A table of formation energy, effective electron mass, effective hole mass and minimum direct gap for crystals that contain lutetium

The following table collects formation energy, effective electron mass, effective hole mass and minimum direct gap for 12 crystals that contain lutetium. These are calculated values, obtained with PBE using VASP 6.6.1.

| crystal | formation energy (eV/atom) | electron mass (mₑ) | hole mass (mₑ) | minimum direct gap (eV) |
|---|---|---|---|---|
| LuScO3 (P-3m1) | -3.51 | 1.20 | 0.9 | 3.984 |
| LaLuSe3 (P2_1/m) | -1.88 | 0.58 | 0.7 | 1.462 |
| Lu2ScInN4 (R3m) | -1.33 | 0.38 | 0.4 | 1.716 |
| LuYAl2O6 (R3) | -3.27 | 0.45 | 0.9 | 5.274 |
| LuAlGa2S6 (R3) | -0.96 | 0.39 | 1.2 | 1.268 |
| LuSbO4 (P2_12_12) | -2.30 | 0.34 | 1.7 | 1.489 |
| Lu2ZrS2N2 (P-6m2) | -1.48 | 0.56 | 0.3 | 1.210 |
| LaLu2YO6 (Pm) | -3.45 | 0.56 | 1.1 | 3.537 |
| LuAlSe3 (C2/m) | -1.23 | 0.53 | 0.4 | 1.421 |
| LuScIn2O6 (P-3m1) | -2.50 | 0.31 | 1.6 | 2.151 |
| LuYAl2O6 (Pmma) | -3.31 | 0.79 | 1.0 | 4.514 |
| Lu2Si3N4O3 (P-42_1m) | -2.08 | 0.48 | 1.6 | 3.295 |

The minimum direct gap and the formation energy tend to move in opposite directions: where the minimum direct gap is larger, the formation energy is mostly lower. Lu2ScInN4 and LaLuSe3 are one example that goes against this tendency. Lu2ScInN4 has the larger minimum direct gap (1.716 eV against 1.462 eV), but its formation energy is higher: -1.33 eV/atom against -1.88 eV/atom. The formation energy of LuAlGa2S6, -0.96 eV/atom, is the highest in the table, while that of LuScO3, -3.51 eV/atom, is the lowest.